We ran PBEsol calculations in Quantum ESPRESSO on 14 films with (11-20) faces and collected their mean nearest-neighbour distance and surface energy in the table below.

```
crystal           crystal structure   film  mean nearest-neighbour distance (Å)  surface energy (J/m²)
YAlO3(11-20)                   P3m1  5.0 Å                                1.844                   0.43
Na2LiSbO4(11-20)              P-6m2  3.6 Å                                1.990                   0.25
ZrNbCN(11-20)                  P3m1  4.7 Å                                2.064                   3.19
Nb4C3(11-20)                    R3m  7.8 Å                                2.096                   3.46
NbN(11-20)                  WC type  4.4 Å                                2.099                   3.24
BaHfN2(11-20)                   R3m  7.3 Å                                2.125                   0.86
ScInN2(11-20)                  R-3m  9.8 Å                                2.151                   2.16
TaC(11-20)                  WC type  9.1 Å                                2.158                   2.87
MnHgSeS(11-20)                 P3m1  8.3 Å                                2.399                   0.30
CoRh(11-20)                    R-3m  3.9 Å                                2.403                   2.66
FePt(11-20)                    R-3m  6.7 Å                                2.565                   2.33
Na3YCl6(11-20)                  R-3  7.0 Å                                2.575                   0.27
Ca3SeS2(11-20)                P-6m2  4.0 Å                                2.652                   0.69
GeTe(11-20)                     R3m  8.3 Å                                2.773                   0.32
```

Knowing the mean nearest-neighbour distance of a crystal here does not tell you much about its surface energy.